The table below lists the maximum zone-centre phonon frequency without LO shift and minimum optical phonon frequency of 13 crystals that contain antimony, calculated with SevenNet-0 in SevenNet 0.13.0.

```json
[
  {"crystal": "MgPtSb (half-Heusler)", "max. phonon at Γ, no LO shift (cm⁻¹)": 209.71, "min. optical phonon at Γ (cm⁻¹)": 130.55},
  {"crystal": "In8Sb3As2P3 (Pm)", "max. phonon at Γ, no LO shift (cm⁻¹)": 284.24, "min. optical phonon at Γ (cm⁻¹)": 37.81},
  {"crystal": "Si2Sb2O7 (Fd-3m)", "max. phonon at Γ, no LO shift (cm⁻¹)": 711.41, "min. optical phonon at Γ (cm⁻¹)": -257.88},
  {"crystal": "AlInSbAs (R3m)", "max. phonon at Γ, no LO shift (cm⁻¹)": 299.95, "min. optical phonon at Γ (cm⁻¹)": 57.09},
  {"crystal": "LaLu2SbO6 (R32)", "max. phonon at Γ, no LO shift (cm⁻¹)": 618.57, "min. optical phonon at Γ (cm⁻¹)": -111.41},
  {"crystal": "SrDyMgSbO6 (F-43m)", "max. phonon at Γ, no LO shift (cm⁻¹)": 826.51, "min. optical phonon at Γ (cm⁻¹)": -231.53},
  {"crystal": "Ge3Sb2Te3Se3 (C2/m)", "max. phonon at Γ, no LO shift (cm⁻¹)": 181.78, "min. optical phonon at Γ (cm⁻¹)": -119.01},
  {"crystal": "Ba3CdSb2O9 (P-3m1)", "max. phonon at Γ, no LO shift (cm⁻¹)": 708.22, "min. optical phonon at Γ (cm⁻¹)": 40.62},
  {"crystal": "SbS2F (P4_2/mmc)", "max. phonon at Γ, no LO shift (cm⁻¹)": 271.88, "min. optical phonon at Γ (cm⁻¹)": -303.62},
  {"crystal": "AlIn2Sb2As (Imm2)", "max. phonon at Γ, no LO shift (cm⁻¹)": 296.45, "min. optical phonon at Γ (cm⁻¹)": 44.91},
  {"crystal": "Al3BSb2As2 (Pmm2)", "max. phonon at Γ, no LO shift (cm⁻¹)": 570.40, "min. optical phonon at Γ (cm⁻¹)": 57.75},
  {"crystal": "Pt2SbAs (P-6m2)", "max. phonon at Γ, no LO shift (cm⁻¹)": 140.64, "min. optical phonon at Γ (cm⁻¹)": -76.38},
  {"crystal": "ScAl2GaSb4 (P4/mmm)", "max. phonon at Γ, no LO shift (cm⁻¹)": 180.95, "min. optical phonon at Γ (cm⁻¹)": 13.76}
]
```

The maximum zone-centre phonon frequency without LO shift and the minimum optical phonon frequency show no clear relation in this table. With almost equal maximum zone-centre phonon frequency without LO shift, 711.41 cm⁻¹ for Si2Sb2O7 and 708.22 cm⁻¹ for Ba3CdSb2O9, the two differ clearly in minimum optical phonon frequency: -257.88 cm⁻¹ against 40.62 cm⁻¹. Imaginary phonon frequencies appear in the table as negative values, and their presence means that the structure is not stable in this form. Whether every crystal listed here can actually be made is not something these calculations reveal, and some are known only on paper.